Calculations with r2SCAN in the unnamed code give the minimum direct gap, ionisation energy and electron affinity for the 8 films with (11-20) faces in the table below. Before these calculations, the structures were relaxed with a different method, LDA.

| crystal | crystal structure | film | minimum direct gap (eV) | ionisation energy (eV) | electron affinity (eV) |
|---|---|---|---|---|---|
| SiGe3(11-20) | R3m | 11.8 Å, H-capped | 1.2 | 4.509 | 3.358 |
| Zr2SN2(11-20) | P6_3/mmc | 5.4 Å | 1.9 | 6.441 | 4.710 |
| Al2InBSb4(11-20) | R3m | 10.5 Å | 0.6 | 4.683 | 4.186 |
| In2S3(11-20) | R-3 | 9.7 Å | 1.7 | 6.825 | 5.172 |
| MgSnN2(11-20) | R3m | 6.7 Å | 0.7 | 5.201 | 4.516 |
| Hg2AsI(11-20) | R3m | 6.7 Å | 1.9 | 5.577 | 3.704 |
| Ga2AsP(11-20) | R3m | 5.8 Å | 0.7 | 5.386 | 4.944 |
| Ga5AsP2N2(11-20) | R3m | 5.4 Å | 1.1 | 5.384 | 4.364 |

Crystals with a larger electron affinity mostly have a higher ionisation energy as well. MgSnN2(11-20) and Hg2AsI(11-20) go against this. Although MgSnN2(11-20) has the larger electron affinity of the two (4.516 eV and 3.704 eV), its ionisation energy of 5.201 eV is lower than the 5.577 eV of Hg2AsI(11-20).